Table of mean nearest-neighbour distance, band gap and ionisation energy for films that contain selenium

Listed here are 14 films that contain selenium together with their mean nearest-neighbour distance, band gap and ionisation energy, as calculated in GPAW at the PBEsol level.

| crystal | crystal structure | film | mean nearest-neighbour distance (Å) | band gap (eV) | ionisation energy (eV) |
|---|---|---|---|---|---|
| AgAuSe2(010) | – | 8 Å, Ag at the surface | 2.485 | 0.17 | 4.5 |
| Cd2TeSe(100) | P4/nmm | 4.2 Å | 2.663 | 0.51 | 4.7 |
| Ge4Te2SeS(010) | Cm | 6.0 Å | 2.523 | 0.55 | 4.8 |
| Ge3TeSeS(010) | Cm | 9.9 Å | 2.519 | 0.58 | 4.8 |
| SnSe(110) | rock salt | 8.4 Å | 2.762 | 0.60 | 4.5 |
| ZnHg2Te2Se(100) | Imm2 | 8.8 Å | 2.605 | 0.73 | 5.1 |
| PbSe(001) | rock salt | 6.2 Å | 2.790 | 1.10 | 4.4 |
| Ga4TeSe5(010) | – | 12 Å, Te at the surface | 2.401 | 1.11 | 5.2 |
| MgHgSe2(11-20) | R3m | 8.6 Å | 2.554 | 1.39 | 5.8 |
| Ga2SeS2(010) | Cc | 9.8 Å | 2.309 | 1.52 | 6.0 |
| ZnCd2SeS2(010) | Imm2 | 6.1 Å | 2.389 | 1.61 | 5.5 |
| BaSeS(010) | Cc | 4.8 Å | 2.498 | 1.67 | 5.3 |
| K4TeSe(11-20) | R-3m | 8.3 Å | 3.259 | 1.73 | 3.8 |
| ZnCdSe2(11-20) | P3m1 | 8.3 Å | 2.449 | 1.76 | 5.8 |

The mean nearest-neighbour distance is largest for K4TeSe(11-20), at 3.259 Å, and smallest for Ga2SeS2(010), at 2.309 Å. The ionisation energy and the mean nearest-neighbour distance tend to move in opposite directions across the table. Compare ZnHg2Te2Se(100) and AgAuSe2(010): the mean nearest-neighbour distance is larger for ZnHg2Te2Se(100) (2.605 Å as opposed to 2.485 Å), yet the ionisation energy of ZnHg2Te2Se(100) is higher, at 5.1 eV against 4.5 eV. The mean nearest-neighbour distance of AgAuSe2(010), 2.485 Å, is close to that of ZnCdSe2(11-20), 2.449 Å. Their ionisation energy, however, is quite different, at 4.5 eV and 5.8 eV.